## Results for point defects in crystals that contain oxygen: maximum atomic spin moment and gap between filled and empty levels

The table below lists the maximum atomic spin moment and gap between filled and empty levels of 8 point defects in crystals that contain oxygen, all calculated with LAK in VASP. The geometries going into these calculations come from a prior relaxation with r2SCAN.

| crystal | crystal structure | defect | max. spin moment of an atom (μB) | gap between filled and empty levels (eV) |
|---|---|---|---|---|
| ZrHf3O8 | P-4m2 | 16.7% Ta | 0.7 | 0.6 |
| Zr3GeO8 | I-42m | Ta-doped, cell of 24 atoms | 0.7 | 0.6 |
| AlInO3 | R-3 | N-doped, cell of 40 atoms | 0.6 | 1.8 |
| Li2SiO3 | Cmc2_1 | Al-doped, cell of 36 atoms | 0.4 | 0.4 |
| Ga2O3 | Ia-3 | Ga vacancy (site 2 of 2), cell of 39 atoms | 0.3 | 0.0 |
| Mg5ZnO6 | Cmmm | Mg vacancy (site 3 of 3), cell of 23 atoms | 0.2 | 0.0 |
| AlGa2InO6 | R3 | Pb-doped, cell of 40 atoms | 0.2 | 0.3 |
| MgO2 | Pa-3 | 6.25% B | 0.1 | 0.0 |

There is a general trend in the table for the gap between filled and empty levels to be larger where the maximum atomic spin moment is larger. The trend does not hold for ZrHf3O8 with 16.7% Ta and N-doped AlInO3. ZrHf3O8 with 16.7% Ta has a larger maximum atomic spin moment than N-doped AlInO3 (0.7 μB and 0.6 μB). Its gap between filled and empty levels of 0.6 eV is still smaller than the 1.8 eV of N-doped AlInO3.